Table of work function and density of states near the Fermi level for films that contain ruthenium

Calculated values of work function and density of states near the Fermi level for 6 films that contain ruthenium follow. Method: r2SCAN+rVV10. Program: VASP 6.6.1. Structures had been relaxed with r2SCAN before these calculations.

```
crystal	crystal structure	film	work function (eV)	DOS within 0.2 eV of the Fermi level (states/eV per atom)
BaRu2As2(101)	I4/mmm	7.8 Å	4.2	0.79
NiRuMo(100)	C2/m	9.3 Å	4.5	0.94
TiRu(110)	CsCl type	6.5 Å	4.7	0.66
ZnRu2Ge(110)	P4/mmm	6.3 Å	4.8	1.14
Ru2P(111)	antifluorite	9.5 Å	4.9	1.25
PtRu(11-20)	WC type	8.2 Å	5.1	1.36
```

The work function mostly follows the density of states near the Fermi level, being larger in crystals whose density of states near the Fermi level is higher. The tendency fails for BaRu2As2(101) compared with TiRu(110): density of states near the Fermi level 0.79 states/eV per atom against 0.66 states/eV per atom, yet work function 4.2 eV against 4.7 eV, so its work function is smaller despite its higher density of states near the Fermi level. Of these crystals, PtRu(11-20) has the highest density of states near the Fermi level, at 1.36 states/eV per atom, and TiRu(110) the lowest density of states near the Fermi level, at 0.66 states/eV per atom.